Calculated substitution energy and density of states near the Fermi level of arsenic-doped crystals

The following table gives the substitution energy and density of states near the Fermi level of 10 arsenic-doped crystals, as calculated with PBE in CP2K 2026.2.

```
crystal    crystal structure                                                             defect  substitution energy (eV)  DOS within 0.4 eV of the Fermi level (states/eV per atom)
Si5C                    C2/m                                         As-doped, cell of 36 atoms                    -0.678                                                      0.097
Ti3Sb                  Pm-3n                                         As-doped, cell of 32 atoms                    -0.573                                                      1.484
TiSi2                   Fddd  As-doped, +1% biaxial strain in the (001) plane, cell of 36 atoms                    -0.095                                                      0.346
BaAl2P2             P6_3/mmc                                         As-doped, cell of 30 atoms                     0.155                                                      0.093
MoSiGe                  I4mm                                         As-doped, cell of 27 atoms                     0.200                                                      0.210
Si                  I4_1/amd                                         As-doped, cell of 32 atoms                     0.313                                                      0.373
Pd4Si3Ge                  R3                                         As-doped, cell of 32 atoms                     0.352                                                      0.372
ReMoTe2S2               Imm2                                         As-doped, cell of 24 atoms                     0.467                                                      0.369
NiSi2               fluorite                                         As-doped, cell of 24 atoms                     0.707                                                      0.292
TiSn2Se6                   –                                  As-doped, sheet, cell of 27 atoms                     1.316                                                      0.312
```

No clear relation between the density of states near the Fermi level and the substitution energy was evident in this table. Averaged over the 3 crystals that contain titanium, the density of states near the Fermi level was 0.714 states/eV per atom, compared with 0.258 states/eV per atom for the remaining crystals. Only neutral defects were considered, and the pure elements served as the reservoir for exchanged atoms.